Listed below are 15 crystals that contain zirconium with their mean nearest-neighbour distance and formation energy. The values were calculated in Quantum ESPRESSO at the PBE level. The column of mean atomic mass was derived from the formulas alone.

| crystal | structure | mean atomic mass (u) | mean nearest-neighbour distance (Å) | formation energy (eV/atom) |
|---|---|---|---|---|
| ZrNiSi2 | Pmn2_1 | 52 | 2.47 | −0.644 |
| ZrHf3N4 | Imm2 | 85 | 2.27 | −1.705 |
| ScZr3N4 | Pm-3m | 47 | 2.29 | −1.832 |
| BaSrZr2O6 | I4mm | 50 | 2.22 | −3.235 |
| ZrNb5N6 | Cmmm | 53 | 2.20 | −1.119 |
| Ca2ZrTiO6 | Pmm2 | 32 | 2.00 | −3.132 |
| ZrNiRuSi2 | I-4m2 | 61 | 2.46 | −0.788 |
| ZrSnPb2O6 | Cm | 72 | 2.13 | −1.886 |
| Zr2MoN3 | P-3m1 | 53 | 2.24 | −1.199 |
| Zr3Se | P6_322 | 88 | 2.59 | −0.417 |
| Sr3ZrTi2O9 | P4/mmm | 40 | 2.14 | −3.162 |
| ZrTiSe4 | P2_1/m | 76 | 2.63 | −1.119 |
| Sr3ZrHf2O9 | P4/mmm | 57 | 2.25 | −3.310 |
| RbZr2InO6 | I-42m | 48 | 2.20 | −2.526 |
| ZrHf2GeO8 | Amm2 | 54 | 1.97 | −2.889 |

- Crystals with a higher formation energy mostly had a larger mean nearest-neighbour distance as well.
- One counterexample was ZrSnPb2O6, whose formation energy of −1.886 eV/atom was higher than that of Sr3ZrHf2O9, at −3.310 eV/atom. Its mean nearest-neighbour distance, 2.13 Å, was nevertheless smaller than the 2.25 Å found for Sr3ZrHf2O9.
- The calculated formation energy was highest for Zr3Se (−0.417 eV/atom) and lowest for Sr3ZrHf2O9 (−3.310 eV/atom).